### Density of states near the Fermi level and mean nearest-neighbour distance for films with (110) faces

Calculations with PBE in GPAW gave the density of states near the Fermi level and mean nearest-neighbour distance shown here. The set covers 8 films with (110) faces.

```
crystal        crystal structure                   film  DOS within 0.2 eV of the Fermi level (states/eV per atom)  mean nearest-neighbour distance (Å)
Li2AgSn(110)             Heusler                  6.9 Å                                                      0.413                                2.766
In(110)                      bcc                 16.2 Å                                                      0.536                                3.285
AlGeAsSe(110)             P4/mmm                  5.5 Å                                                      0.224                                2.566
CoNiMo2(110)                Pmmm                  4.3 Å                                                      1.318                                2.480
Zr3P2S(110)                    –  8 Å, P at the surface                                                      0.537                                2.509
TaNbC2(110)               P4/mmm                  4.5 Å                                                      0.403                                2.146
ZrCdCu2(110)             Heusler                  4.5 Å                                                      0.850                                2.745
YRuBi(110)          half-Heusler                  7.1 Å                                                      1.010                                2.760
```

- Top of the range in mean nearest-neighbour distance: In(110), 3.285 Å. Bottom: TaNbC2(110), 2.146 Å.
- Sorting by density of states near the Fermi level does not sort the mean nearest-neighbour distance in any clear way.
- In(110) and Zr3P2S(110) have nearly the same density of states near the Fermi level, 0.536 states/eV per atom and 0.537 states/eV per atom. Their mean nearest-neighbour distance differs clearly: 3.285 Å against 2.509 Å.